Here we compare 6 crystals of space group Pnma that contain nickel in terms of their lattice parameter b, density and lattice parameter a. The values were computed with PBE, using SIESTA.

| crystal | b (Å) | density (g/cm³) | a (Å) |
|---|---|---|---|
| Ni2Si | 3.75 | 7.315 | 4.9664 |
| Ni2Ge | 3.87 | 8.675 | 5.1505 |
| YNi | 4.12 | 6.092 | 7.1081 |
| NiGe | 3.48 | 7.877 | 5.4401 |
| NiSi | 3.39 | 5.873 | 5.1593 |
| CoNiSi | 3.73 | 7.413 | 4.9389 |

The lattice parameter b is largest for YNi (4.12 Å) and smallest for NiSi (3.39 Å). No clear connection between the lattice parameter b and the density emerges from these data.